## Computed values of bulk modulus and Debye temperature, crystals that contain barium

Listed below are the bulk modulus and Debye temperature of 13 crystals that contain barium, as calculated with PET-OMAD-S in UPET 0.3.1. Keep in mind that the mean atomic mass comes from the chemical formula, not from the calculations.

| crystal | structure | bulk modulus (GPa) | elastic Debye temperature (K) | mean atomic mass (u) |
|---|---|---|---|---|
| BaPb | Cmcm | 21.97 | 122.11 | 172.3 |
| Ba4I5Cl3 | Pm | 24.10 | 143.83 | 107.5 |
| Ba3Ge2Pb7 | C2/m | 30.65 | 129.02 | 167.3 |
| Ba3Si2 | P4_32_12 | 31.49 | 192.38 | 93.6 |
| BaLiP | P6_3/mmc | 38.84 | 301.80 | 58.4 |
| Ba3Se2S | Immm | 39.59 | 214.41 | 100.3 |
| BaSrLi2P2 | Imm2 | 41.01 | 336.30 | 50.1 |
| BaAgTeF | P4/nmm | 44.55 | 176.16 | 97.9 |
| BaSrBi6 | P4/mmm | 45.83 | 147.48 | 184.9 |
| Ba3MgS4 | Pm-3m | 48.50 | 278.20 | 70.6 |
| Ba4S3O | Pm-3m | 48.56 | 257.51 | 82.7 |
| BaO | zinc blende | 50.05 | 89.82 | 76.7 |
| BaSrO2 | P-3m1 | 77.61 | 306.46 | 64.2 |

In most cases, the crystal with the higher mean atomic mass has the lower Debye temperature. An exception: Ba3Se2S has a mean atomic mass of 100.3 u and BaO one of 76.7 u, so the mean atomic mass of Ba3Se2S is higher. Even so, the Debye temperature of Ba3Se2S (214.41 K) is higher than that of BaO (89.82 K). A further case that runs against the tendency: BaSrBi6 has a higher mean atomic mass than Ba3Ge2Pb7 (184.9 u and 167.3 u), and still its Debye temperature is higher, at 147.48 K compared with 129.02 K for Ba3Ge2Pb7. Among the entries, 3 crystals contain strontium. Their Debye temperature averages 263.41 K, and that of the other crystals 190.52 K.